Table of shear modulus and transverse speed of sound: crystals of space group P4/mmm that contain molybdenum

The table gives shear modulus and transverse speed of sound for 12 crystals of space group P4/mmm that contain molybdenum, calculated with PET-OMAD-S in UPET. Mean atomic masses come from the formulas, not from the calculations.

```
crystal    shear modulus (GPa)  mean atomic mass (u)  transverse speed of sound (km/s)
TaW2Mo                    93.5                   161                             2.366
WMo                      106.1                   140                             2.663
TiTa4Mo5                  42.0                   125                             1.804
TaNbMo2                   54.9                   116                             2.151
AlRh2Mo                  127.0                    82                             3.570
TaMoN2                    93.8                    76                             2.752
HfMoN2                   136.9                    76                             3.399
TiAlMo2                   61.4                    67                             2.914
WMoSi4                   163.6                    65                             4.482
ZrMoN2                   127.0                    54                             3.907
Ba2TiMoO6                100.2                    51                             3.868
TiMoN2                   116.1                    43                             3.947
```

The shear modulus is highest for WMoSi4 and lowest for TiTa4Mo5. A higher transverse speed of sound tends to go with a higher shear modulus, though not without exceptions. The tendency fails for TiMoN2 and HfMoN2: transverse speed of sound 3.947 km/s against 3.399 km/s, shear modulus 116.1 GPa against 136.9 GPa. The crystal with the higher transverse speed of sound, TiMoN2, has the lower shear modulus. Mean shear modulus: 71.0 GPa for the 4 crystals that contain tantalum, 117.3 GPa for the others. The shear modulus rises at every step of TiMoN2 116.1 GPa, ZrMoN2 127.0 GPa, HfMoN2 136.9 GPa, where a single element is replaced by the next one down its group.